This table lists the elastic constant C44, longitudinal speed of sound and elastic constant C12 of 10 crystals of space group R-3m. All values were calculated with LDA in Quantum ESPRESSO.

```
crystal  C44 (GPa)  longitudinal speed of sound (km/s)  C12 (GPa)
LiSbTe2       24.7                                 3.4         21
Ba2AsCl       24.2                                 3.5         21
LiBiF4        32.4                                 3.7         78
AgBiF4        17.6                                 3.9         79
Ca2PI         25.1                                 4.6         24
Ca2PBr        26.0                                 5.0         26
Ca2PCl        27.1                                 5.6         28
Al2AsP        59.5                                 6.5         65
Al2PN         80.0                                 8.1        128
Mg3ZnO4       97.0                                 8.5        106
```

A rough rule holds in this set. A higher longitudinal speed of sound tends to come with a higher elastic constant C12. Treat it as a tendency only. Not every pair follows the trend. For Ca2PBr the longitudinal speed of sound is 5.0 km/s and the elastic constant C12 is 26 GPa. For LiBiF4 they are 3.7 km/s and 78 GPa. So Ca2PBr has the higher longitudinal speed of sound, but its elastic constant C12 is lower.